The following table gives calculated values for the Young's modulus, basal-plane lattice thermal conductivity at 300 K and Poisson's ratio of 9 crystals that contain oxygen. The calculations were carried out in VASP 6.6.1 with r2SCAN.

| crystal | Young's modulus (GPa) | basal-plane lattice thermal conductivity at 300 K (W/(m K)) | Poisson's ratio |
|---|---|---|---|
| ZrHf3O8 (I-42m) | 181 | 3.52 | 0.350 |
| ZrHfO4 (I4_1/a) | 184 | 3.61 | 0.345 |
| Zr3HfO8 (I-42m) | 186 | 3.85 | 0.339 |
| SiO2 (P3_221) | 96 | 5.64 | 0.087 |
| ZrO2 (P4_2/nmc) | 196 | 6.01 | 0.331 |
| SnO2 (I4_1/amd) | 151 | 27.06 | 0.347 |
| Al2O3 (R-3c) | 415 | 36.71 | 0.234 |
| TeO3 (R-3c) | 262 | 51.07 | 0.116 |
| SiO2 (rutile) | 550 | 68.95 | 0.207 |

- Broadly speaking, the Young's modulus increases with the basal-plane lattice thermal conductivity at 300 K in this set, so that a higher basal-plane lattice thermal conductivity at 300 K generally means a higher Young's modulus.
- The trend does not hold for SnO2 and Zr3HfO8. Although the basal-plane lattice thermal conductivity at 300 K of SnO2 is higher (27.06 W/(m K) compared with 3.85 W/(m K)), its Young's modulus of 151 GPa is lower than the 186 GPa of Zr3HfO8.
- Of the crystals in the table, SiO2 (rutile) has the highest basal-plane lattice thermal conductivity at 300 K, 68.95 W/(m K), and ZrHf3O8 has the lowest, 3.52 W/(m K).